# Table of elastic constant C11, elastic constant C44, elastic constant C33 and minimum optical phonon frequency for crystals of space group P3m1 that contain oxygen

For 14 crystals of space group P3m1 that contain oxygen, we calculated the elastic constant C11, elastic constant C44, elastic constant C33 and minimum optical phonon frequency with PBE, using VASP. The results are collected in the table.

| crystal | C11 (GPa) | C44 (GPa) | C33 (GPa) | min. optical phonon at Γ (cm⁻¹) |
|---|---|---|---|---|
| MgZn2HgO4 | 143.48 | 22.31 | 196.32 | 27 |
| GaAgO2 | 116.85 | 12.61 | 181.95 | 32 |
| MgZnCd2O4 | 132.69 | 23.29 | 181.00 | 39 |
| Mg3Zn2CdO6 | 167.50 | 32.67 | 167.54 | 44 |
| MnZnSO | 131.52 | 19.60 | 131.78 | 77 |
| MgZn2O3 | 202.88 | 36.27 | 215.45 | 80 |
| YGaO3 | 233.14 | 41.65 | 44.10 | 90 |
| Ba2SrTi3O9 | 236.09 | 28.82 | 202.89 | 92 |
| CaTiTeO2 | 116.07 | 42.20 | 130.55 | 103 |
| MgMnO2 | 162.27 | 33.54 | 163.22 | 120 |
| LiYSO | 126.43 | 15.90 | 221.53 | 123 |
| Nb2CO | 216.44 | 48.87 | 408.45 | 127 |
| CaTiSeO2 | 138.77 | 59.34 | 162.87 | 144 |
| CaTiSO2 | 156.35 | 69.10 | 179.70 | 163 |

The minimum optical phonon frequency and the elastic constant C44 tend to move together in this table, although not every pair of crystals follows the pattern. One exception is LiYSO, whose minimum optical phonon frequency of 123 cm⁻¹ is higher than the 44 cm⁻¹ of Mg3Zn2CdO6, whilst its elastic constant C44, 15.90 GPa, is lower than 32.67 GPa.